Each row is one of 18 crystals that contain nickel, with its calculated minimum optical phonon frequency and density. The method was SevenNet-0, and the program was SevenNet.

```
crystal          structure  min. optical phonon at Γ (cm⁻¹)  density (g/cm³)
TiNi2Pt            Heusler                             95.3           11.411
In3Ni8Bi             P-6m2                            −42.3            9.789
Al4NiAgIr2            Cmmm                             31.0            9.693
Ni2CuSn            Heusler                            130.6            9.376
NiBiO3                R-3c                           −115.5            9.198
ScNiBi        half-Heusler                            139.2            8.497
Ti4Co3Ni5Sn4         P-43m                            −48.3            8.310
NiPdSiGe            P2_1/m                             67.3            7.627
Al3CoNiRh             P3m1                            123.9            6.681
TiAl2CoNi2            P3m1                             95.2            6.292
CoNi2IrSi8              Cm                             26.8            5.942
Al5CoNi3Cu            P4mm                             59.2            5.870
Al3NiAg               P3m1                            104.6            5.201
Ni2RuSi6             P-3m1                             39.8            5.117
Ni2CuS4             spinel                             80.8            4.725
Na2CoNiO4            P-3m1                            −54.8            4.481
Sc3NiBC3                Cm                            125.1            4.302
MnAl4Ni             I4/mmm                            −65.1            3.984
```

The minimum optical phonon frequency ranges from −115.5 cm⁻¹ for NiBiO3 to 139.2 cm⁻¹ for ScNiBi. The density does not follow the minimum optical phonon frequency in any clear way. In minimum optical phonon frequency, TiNi2Pt and TiAl2CoNi2 are close, at 95.3 cm⁻¹ and 95.2 cm⁻¹. In density they are far apart, at 11.411 g/cm³ and 6.292 g/cm³. Negative values in the table mark imaginary frequencies. An imaginary mode means the structure is not stable in this form. These calculations do not show whether all of these crystals can be made. Some exist only on paper.